## Table of change in volume per atom and maximum gap near the Fermi level for carbon-doped crystals

Listed here are 19 carbon-doped crystals with their change in volume per atom and maximum gap near the Fermi level. These are calculated values, obtained with r2SCAN in the unnamed plane-wave code, not measurements.

| crystal | crystal structure | defect | change in volume (%) | max. gap near the Fermi level (eV) |
|---|---|---|---|---|
| SrTiO3 | cubic perovskite | C-doped, cell of 40 atoms | 1.37 | 0.5 |
| Hf3Ge3N8 | Imm2 | C-doped, cell of 28 atoms | 1.35 | 0.6 |
| Si5GeN8 | Pm | C-doped, cell of 28 atoms | 1.31 | 2.9 |
| Si2Ge3SnN8 | Pm | C-doped, cell of 28 atoms | 1.30 | 1.3 |
| Sc3GaN4 | R-3m | C-doped, cell of 32 atoms | 0.84 | 0.7 |
| Sc2InN3 | Immm | C-doped, cell of 30 atoms | 0.83 | 1.4 |
| ScN | P6_3/mmc | C-doped, cell of 32 atoms | 0.82 | 0.6 |
| AlN | zinc blende | C-doped, cell of 54 atoms | 0.71 | 3.0 |
| AlGa3In2N6 | P3m1 | C-doped, cell of 36 atoms | 0.71 | 0.9 |
| YN | P6_3/mmc | C-doped, cell of 48 atoms | 0.55 | 0.5 |
| ZnSiN2 | R3m | C-doped, cell of 28 atoms | 0.08 | 1.8 |
| GeTe | R3m | C-doped, cell of 54 atoms | -1.12 | 0.5 |
| ZnS | wurtzite | C-doped, cell of 48 atoms | -1.37 | 1.5 |
| Hg2SiGeP4 | I-4 | C-doped, cell of 40 atoms | -2.32 | 1.0 |
| PtS | P4_2/mmc | C-doped, cell of 32 atoms | -2.47 | 0.3 |
| GaCuSe2 | I-42d | C-doped, cell of 40 atoms | -2.83 | 0.7 |
| Ga2AsP | Pmn2_1 | C-doped, cell of 32 atoms | -3.10 | 1.4 |
| ZrP2S6 | P4_2/m | C-doped, cell of 36 atoms | -3.17 | 1.8 |
| SiGe | R-3m | C-doped, cell of 28 atoms | -4.40 | 0.7 |

For these crystals the change in volume per atom and the maximum gap near the Fermi level appear unrelated, at least in any way that is clear from the table. A similar change in volume per atom does not guarantee a similar maximum gap near the Fermi level. For C-doped Si5GeN8 and C-doped Si2Ge3SnN8 the change in volume per atom is 1.31 % and 1.30 %, while the maximum gap near the Fermi level is 2.9 eV and 1.3 eV. Of the crystals listed, C-doped AlN has the largest maximum gap near the Fermi level, at 3.0 eV, and C-doped PtS has the smallest maximum gap near the Fermi level, at 0.3 eV.